### Calculated mean nearest-neighbour distance and minimum optical phonon frequency of crystals that contain chromium

For 9 crystals that contain chromium, we calculated the mean nearest-neighbour distance and minimum optical phonon frequency with CHGNet 0.3.0, using the chgnet package. The results are collected in the table below. Unlike the other columns, the mean atomic mass is simply worked out from the formula.

```
crystal            structure  mean nearest-neighbour distance (Å)  min. optical phonon at Γ (cm⁻¹)  mean atomic mass (u)
SrCaZrCrO6              Pmmm                                 2.12                           −177.8                    37
La2CrSnO6             P4/mmm                                 2.16                           −175.7                    54
Mg2CrSO8                Amm2                                 1.65                            110.0                    22
CrAgSe2                  R3m                                 2.55                            −27.3                    79
CrMoO6                P4/mmm                                 1.85                           −256.8                    30
MgCrO3      cubic perovskite                                 2.04                           −245.5                    25
CrIn6O12                 R-3                                 2.03                           −136.6                    49
CrSO6                 P4/mmm                                 1.68                           −597.2                    23
Cr4AlCuS8              F-43m                                 2.31                             97.3                    40
```

The mean nearest-neighbour distance and the mean atomic mass broadly follow each other in this table: where one is larger, the other is mostly higher. Compare SrCaZrCrO6 and CrIn6O12: SrCaZrCrO6 has a larger mean nearest-neighbour distance, 2.12 Å against 2.03 Å, and still its mean atomic mass of 37 u is lower than the 49 u of CrIn6O12.

Newcomers sometimes read a negative entry in the phonon frequency table as an error. It is not. A negative value stands for an imaginary frequency, and that tells us the structure is not stable as given.